# Worked example: mean nearest-neighbour distance and density of crystals that contain germanium

Using MACE 0.3.16 at the MACE-MPA-0 level, we computed the mean nearest-neighbour distance and density of 10 crystals that contain germanium. The table collects these results. The mean atomic mass is included for comparison. It is taken from the formula and does not depend on the calculations.

```
crystal        structure  mean atomic mass (u)  mean nearest-neighbour distance (Å)  density (g/cm³)
Zr2Si3Ge            Amm2                  56.6                                 2.60             5.53
Si6GeSn             P3m1                  45.0                                 2.41             3.31
MgZnGe2Sb4           I-4                  90.2                                 2.70             4.86
SiGe3C4            P-43m                  36.8                                 1.96             5.11
Co2Pt4Ge3           Amm2                 124.0                                 2.43            14.25
Si7Ge               Amm2                  33.7                                 2.37             2.69
Co2PdPtSi2Ge2         Pm                  77.6                                 2.36             9.15
Mg2ZnGeO4           Amm2                  31.3                                 2.00             3.73
Cu4SiGeSn2O12         R3                  39.2                                 1.93             6.23
ScGeSbTe4           Cmme                 107.1                                 2.95             5.81
```

Crystals with a higher mean atomic mass mostly have a larger mean nearest-neighbour distance as well, although this is a tendency rather than a strict rule. Compare Co2Pt4Ge3 with MgZnGe2Sb4. Although Co2Pt4Ge3 has the higher mean atomic mass of the two (124.0 u against 90.2 u), its mean nearest-neighbour distance of 2.43 Å is smaller than the 2.70 Å of MgZnGe2Sb4. No crystal in the table exceeds ScGeSbTe4 in mean nearest-neighbour distance (2.95 Å), and none falls below Cu4SiGeSn2O12 (1.93 Å).